Results for crystals with the zinc-blende structure: Fermi velocity, lattice parameter a and density of states near the Fermi level

Below are the Fermi velocity, lattice parameter a and density of states near the Fermi level of 8 crystals with the zinc-blende structure. They were calculated, not measured. The method was rSCAN, and the program was GPAW 26.7.0. The column of mean atomic mass was not calculated. It is derived from each formula.

```
crystal,mean Fermi velocity (×10⁵ m/s),a (Å),DOS within 0.2 eV of the Fermi level (states/eV per atom),mean atomic mass (u)
NiO,2.04,4.44,0.7,37.3
CuO,2.87,4.47,1.1,39.8
WN,5.02,4.63,0.9,98.9
CoSi,6.01,5.06,0.5,43.5
PtGe,9.86,5.57,0.4,133.9
GaGe,7.81,5.73,0.6,71.2
InGe,7.16,6.14,0.7,93.7
BiSb,5.48,7.11,0.5,165.4
```

The highest density of states near the Fermi level in the table belongs to CuO, with 1.1 states/eV per atom. The lowest belongs to PtGe, with 0.4 states/eV per atom. In most pairs of crystals, the one with the higher Fermi velocity has the lower density of states near the Fermi level. An exception appears with InGe and BiSb. With 7.16 ×10⁵ m/s, InGe has the higher Fermi velocity, while BiSb has 5.48 ×10⁵ m/s. The density of states near the Fermi level of InGe, 0.7 states/eV per atom, is higher than the 0.5 states/eV per atom of BiSb.